**Computed defect formation energy and maximum shift of a host atom, point defects in crystals that contain arsenic**

The table gives defect formation energy and maximum shift of a host atom for 8 point defects in crystals that contain arsenic, calculated with r2SCAN in VASP.

```
crystal	crystal structure	defect	defect formation energy (eV)	max. shift of a host atom (Å)
Ga7SbAs5P	R3m	Sb interstitial, cell of 43 atoms	4.365	1.9
GaIn4Sb3As2	R3m	In vacancy (next to 1 As and 3 Sb), cell of 29 atoms	2.427	0.5
AlGa5As2N4	P3m1	As-on-N antisite (site 3 of 4), cell of 36 atoms	1.214	0.3
Al4BAs5	R3m	Al vacancy (site 4 of 4), cell of 29 atoms	4.157	0.2
Al3In3Sb4As2	P3m1	As-on-Sb antisite (site 2 of 4), cell of 48 atoms	-0.425	0.1
BeSiAs2	I-42d	Si-on-Be antisite, cell of 32 atoms	2.865	0.1
AlIn5As6	P3m1	Al-on-As antisite (site 4 of 6), cell of 36 atoms	2.628	0.1
Nb2AsP	Cm	Nb vacancy (site 1 of 4), cell of 23 atoms	4.194	0.1
```

Knowing the maximum shift of a host atom of a crystal in this table says little about its defect formation energy. Mean defect formation energy: 1.543 eV for the 3 crystals that contain indium, 3.359 eV for the rest.

Defect energies here are for neutral defects, with atoms exchanged with the pure elements.